## Point defects in crystals that contain boron, calculated maximum atomic spin moment, change in volume per atom and maximum gap near the Fermi level

Calculations with PBE in Quantum ESPRESSO 7.5 were performed for 6 point defects in crystals that contain boron, and the resulting maximum atomic spin moment, change in volume per atom and maximum gap near the Fermi level are collected in the table below.

| crystal | crystal structure | defect | max. spin moment of an atom (μB) | change in volume (%) | max. gap near the Fermi level (eV) |
|---|---|---|---|---|---|
| AlGaB4N6 | P3m1 | 6.25% Si | 0.07 | 2.19 | 1.603 |
| MgTiB2O6 | R-3 | Ag-doped, cell of 40 atoms | 0.44 | 2.64 | 1.834 |
| GaBO3 | R-3c | 16.7% N | 0.44 | 2.39 | 1.928 |
| LaBO3 | P2_1/m | N-doped, cell of 30 atoms | 0.37 | 0.58 | 2.961 |
| ScBO3 | R-3c | 16.7% N | 0.40 | 2.37 | 2.150 |
| CsBe2BO3F2 | R32 | Si-doped, cell of 36 atoms | 0.09 | 2.16 | 2.375 |

The largest change in volume per atom in the table is found for Ag-doped MgTiB2O6 (2.64 %), the smallest for N-doped LaBO3 (0.58 %). As a rule, the crystals with the larger change in volume per atom are also those with the larger maximum atomic spin moment. This does not hold for AlGaB4N6 with 6.25% Si and N-doped LaBO3. The change in volume per atom of AlGaB4N6 with 6.25% Si is larger (2.19 % against 0.58 %), but its maximum atomic spin moment is smaller (0.07 μB against 0.37 μB).